### Table of density and mean nearest-neighbour distance for crystals that contain phosphorus

The table lists the density and mean nearest-neighbour distance of 17 crystals that contain phosphorus, calculated with rev-vdW-DF2 in VASP. Unlike the other columns, the mean atomic mass follows from the formula rather than from the calculations.

<table>
<tr><th>crystal</th><th>structure</th><th>density (g/cm³)</th><th>mean nearest-neighbour distance (Å)</th><th>mean atomic mass (u)</th></tr>
<tr><td>AlB5P2N4</td><td>Amm2</td><td>2.319</td><td>1.5707</td><td>16.58</td></tr>
<tr><td>BaP2H4O4</td><td>Ccce</td><td>3.042</td><td>1.5814</td><td>24.30</td></tr>
<tr><td>AlB3P2N2</td><td>Pmm2</td><td>2.377</td><td>1.6095</td><td>18.67</td></tr>
<tr><td>Al3B3PN5</td><td>P-6m2</td><td>2.216</td><td>1.7224</td><td>17.87</td></tr>
<tr><td>GaBPN</td><td>Pmm2</td><td>3.166</td><td>1.7825</td><td>31.38</td></tr>
<tr><td>AlBP2</td><td>Cmm2</td><td>2.038</td><td>1.9697</td><td>24.93</td></tr>
<tr><td>Al4In2PN5</td><td>P3m1</td><td>4.417</td><td>1.9895</td><td>36.55</td></tr>
<tr><td>FePSe3</td><td>C2/m</td><td>5.408</td><td>2.3279</td><td>64.75</td></tr>
<tr><td>AlCuPBr</td><td>R3m</td><td>4.030</td><td>2.3680</td><td>50.35</td></tr>
<tr><td>CdSiPCl</td><td>P3m1</td><td>3.573</td><td>2.4590</td><td>51.73</td></tr>
<tr><td>CrPI</td><td>R3m</td><td>5.212</td><td>2.5000</td><td>69.96</td></tr>
<tr><td>Ga2PBr</td><td>R3m</td><td>3.909</td><td>2.5197</td><td>62.58</td></tr>
<tr><td>As4PI</td><td>P4mm</td><td>5.282</td><td>2.5331</td><td>76.26</td></tr>
<tr><td>Ta2AsP</td><td>Imm2</td><td>11.700</td><td>2.5532</td><td>116.95</td></tr>
<tr><td>NbWP2Cl2</td><td>P-6m2</td><td>6.351</td><td>2.5648</td><td>68.27</td></tr>
<tr><td>Ca2SnPCl3</td><td>P4/mmm</td><td>3.002</td><td>2.8328</td><td>48.03</td></tr>
<tr><td>Ca2SnPBr3</td><td>P4/mmm</td><td>3.828</td><td>2.9247</td><td>67.08</td></tr>
</table>

- The mean atomic mass and the mean nearest-neighbour distance mostly increase together across the table.
- The trend fails for CrPI against Ca2SnPCl3: CrPI leads in mean atomic mass (69.96 u against 48.03 u), but its mean nearest-neighbour distance is smaller (2.5000 Å against 2.8328 Å).
- Ca2SnPBr3 tops the table in mean nearest-neighbour distance with 2.9247 Å. AlB5P2N4 sits at the bottom with 1.5707 Å.